This entry covers 15 films that contain sulfur. Their ionisation energy, band gap and electron affinity come from HSE06 calculations run in VASP 6.6.1. The structures used here come from an earlier relaxation with PBEsol.

| crystal | crystal structure | film | ionisation energy (eV) | band gap (eV) | electron affinity (eV) |
|---|---|---|---|---|---|
| PdSeS(010) | Pca2_1 | 17.6 Å | 4.8 | 0.5 | 4.330 |
| In2CuPS2(100) | I-4m2 | 8.0 Å | 5.2 | 0.8 | 4.337 |
| GaCuTeS(11-20) | R3m | 6.0 Å | 5.6 | 1.1 | 4.472 |
| Ge4SnTe2S3(11-20) | R3m | 8.1 Å | 5.0 | 1.2 | 3.829 |
| AgBiS2(11-20) | R-3m | 6.2 Å | 5.5 | 1.3 | 4.258 |
| Ge5Te2Se2S(010) | Cm | 4.0 Å | 5.2 | 1.4 | 3.825 |
| SnS(010) | Pnma | 8.1 Å | 5.5 | 1.7 | 3.812 |
| Mg3Te2S(11-20) | P-3m1 | 8.0 Å | 5.4 | 1.9 | 3.500 |
| BaS(110) | rock salt | 20.2 Å | 4.4 | 2.5 | 1.867 |
| NaS(11-20) | P6_3/mmc | 8.9 Å | 4.6 | 2.6 | 2.036 |
| Ba6Sr5Ca4S15(100) | – | 11 Å, Ca at the surface | 4.9 | 2.6 | 2.263 |
| MgCdTeS(11-20) | R3m | 8.6 Å | 6.4 | 2.8 | 3.576 |
| Cd2SeS(11-20) | P3m1 | 6.3 Å | 6.5 | 2.9 | 3.661 |
| ZrSO(001) | P2_13 | 11.4 Å | 5.3 | 3.0 | 2.387 |
| AlAgS2(110) | I-42d | 9.9 Å | 6.8 | 3.1 | 3.639 |

- As a rule, the electron affinity goes down as the band gap goes up, though not in every case.
- AlAgS2(110) does not fit this tendency. Its band gap is larger than that of BaS(110) (3.1 eV against 2.5 eV), yet its electron affinity is larger (3.639 eV against 1.867 eV).
- The largest band gap belongs to AlAgS2(110), and the smallest to PdSeS(010).